## Table of distance to the site's neighbours and substitution energy for iodine-doped crystals that contain sulfur

What follows is a table of distance to the site's neighbours and substitution energy for 7 iodine-doped crystals that contain sulfur, computed with SevenNet at the SevenNet-l3i5 level.

```
crystal     crystal structure                            defect  mean distance to neighbours (Å)  substitution energy (eV)
Sn4TeSe2S5                 Cm         I-doped, cell of 24 atoms                           3.1175                     -0.20
GeSeS                       –  I-doped, sheet, cell of 36 atoms                           3.1281                     -0.38
TaSn2Se3S3                  –  I-doped, sheet, cell of 27 atoms                           3.0972                      0.04
Cd3TeS2                Cmc2_1         I-doped, cell of 36 atoms                           3.0317                     -0.29
Ga2TeS2                I4_1md         I-doped, cell of 30 atoms                           2.6974                     -0.08
Pb4SeS3                  Pmmm         I-doped, cell of 32 atoms                           3.2327                      0.33
TaSnS2               P6_3/mmc         I-doped, cell of 32 atoms                           2.8111                      1.66
```

The distance to the site's neighbours ranges from 2.6974 Å for I-doped Ga2TeS2 up to 3.2327 Å for I-doped Pb4SeS3. The substitution energies do not follow the distances to the site's neighbours in any clear way across this set. Taken together, the 4 crystals in the table that contain selenium reach a mean distance to the site's neighbours of 3.1439 Å, while the others average 2.8467 Å. Defect energies in this data set are for neutral defects, with atoms exchanged with the pure elements.